Point defects in crystals that contain iron: outward shift of the neighbours and defect formation energy

Here are 8 point defects in crystals that contain iron, with their outward shift of the neighbours and defect formation energy as calculated with PET-OMat-S using UPET.

```
crystal      crystal structure                                                             defect  mean outward shift of neighbours (Å)  defect formation energy (eV)
Fe3CoNi3Pt5               P2/m  Pt-on-Ni antisite (next to 1 Co, 4 Fe and 7 Pt), cell of 24 atoms                                 0.037                          0.07
FeNi6Pt                 P4/mmm        Fe-on-Ni antisite (next to 8 Ni and 4 Pt), cell of 32 atoms                                −0.001                         −0.25
Fe3CoB2                   Fmm2   Co-on-Fe antisite (next to 4 B, 4 Co and 7 Fe), cell of 36 atoms                                −0.003                          0.06
FeNi                      R-3m                                Ni-on-Fe antisite, cell of 32 atoms                                −0.006                         −0.20
FeIr3               Cu3Au type                                       Ir vacancy, cell of 31 atoms                                −0.018                          1.91
AlFeCo2                Heusler                                Fe-on-Al antisite, cell of 32 atoms                                −0.028                          1.30
Fe2B                    I4/mcm                                       Fe vacancy, cell of 23 atoms                                −0.029                          1.57
FeCo2Ni4Pt               P-4m2                                       Pt vacancy, cell of 31 atoms                                −0.059                          2.04
```

- As a rule, the defect formation energy falls as the outward shift of the neighbours rises in this table.
- The tendency has exceptions, among them the Pt-on-Ni antisite in Fe3CoNi3Pt5 and the Ni-on-Fe antisite in FeNi. Although the outward shift of the neighbours of the Pt-on-Ni antisite in Fe3CoNi3Pt5 is larger, at 0.037 Å against −0.006 Å, its defect formation energy is higher: 0.07 eV against −0.20 eV.
- Looking at outward shift of the neighbours alone, the Pt-on-Ni antisite in Fe3CoNi3Pt5 leads with 0.037 Å, and the Pt vacancy in FeCo2Ni4Pt trails with −0.059 Å.